Table of films that contain lead with their work function and surface energy

This covers 10 films that contain lead. The work function and surface energy in the table were all obtained from PBEsol calculations in GPAW 26.7.0.

| crystal | crystal structure | film | work function (eV) | surface energy (J/m²) |
|---|---|---|---|---|
| CdPb(11-20) | WC type | 6.8 Å | 3.78 | 0.3 |
| PbBi(001) | rock salt | 9.6 Å | 4.31 | 0.3 |
| MgPb(001) | Pmma | 10.7 Å | 3.81 | 0.4 |
| SnPbTe2(11-20) | R-3m | 6.8 Å | 4.40 | 0.5 |
| LiPb(110) | CsCl type | 12.4 Å | 3.73 | 0.5 |
| PbS(110) | rock salt | 14.6 Å | 4.12 | 0.6 |
| Ge2SnPb(100) | Pmn2_1 | 8.8 Å | 4.45 | 0.7 |
| SiGePbC(11-20) | R3m | 5.7 Å | 4.62 | 1.1 |
| La2CdPd4Pb(10-10) | P-3m1 | 8.1 Å | 3.49 | 1.3 |
| Zr4AlPb(11-20) | P-6m2 | 7.5 Å | 4.21 | 1.6 |

In this set, knowing the work function doesn't tell you much about the surface energy.